Each row holds one of 12 films that contain indium, with its ionisation energy, minimum direct gap and electron affinity as calculated by PBE0@PBE in GPAW. Before these calculations, we relax all crystal structures with PBEsol.

```
crystal          crystal structure                    film  ionisation energy (eV)  minimum direct gap (eV)  electron affinity (eV)
YIn2N3(010)                   Immm                   7.2 Å                    5.01                      1.9                   3.081
Ga2InN3(10-10)                   –  8 Å, In at the surface                    5.92                      1.9                   3.986
AlGaInSb2P(110)             C222_1                   5.7 Å                    5.11                      2.0                   3.282
InP(110)               zinc blende                  18.7 Å                    5.91                      2.2                   3.674
AlInAs2(11-20)                 R3m                  10.4 Å                    5.81                      2.4                   3.762
NaInTe2(101)                I4/mcm                   8.1 Å                    5.76                      2.5                   3.320
AlIn2Sb3(11-20)               P3m1                   4.5 Å                    5.54                      2.5                   3.133
AlInAsP(010)                    Pm                  18.4 Å                    5.93                      2.6                   3.683
GaIn2P3(11-20)                P3m1                   8.1 Å                    6.04                      2.9                   3.408
Al3In2As5(100)                Imm2                   4.1 Å                    6.19                      3.1                   3.109
In2S3(0001)                   R-3c                   8.8 Å                    7.84                      3.4                   4.443
Ga3InP4(010)                    Cm                   3.9 Å                    6.31                      3.5                   3.091
```

YIn2N3(010) shows the lowest ionisation energy (5.01 eV), while In2S3(0001) shows the highest (7.84 eV). The data show a tendency for the ionisation energy to follow the minimum direct gap, so crystals with a larger minimum direct gap mostly show a higher ionisation energy. Compare AlIn2Sb3(11-20) with Ga2InN3(10-10): AlIn2Sb3(11-20) has a larger minimum direct gap (2.5 eV against 1.9 eV), and still its ionisation energy is lower (5.54 eV against 5.92 eV).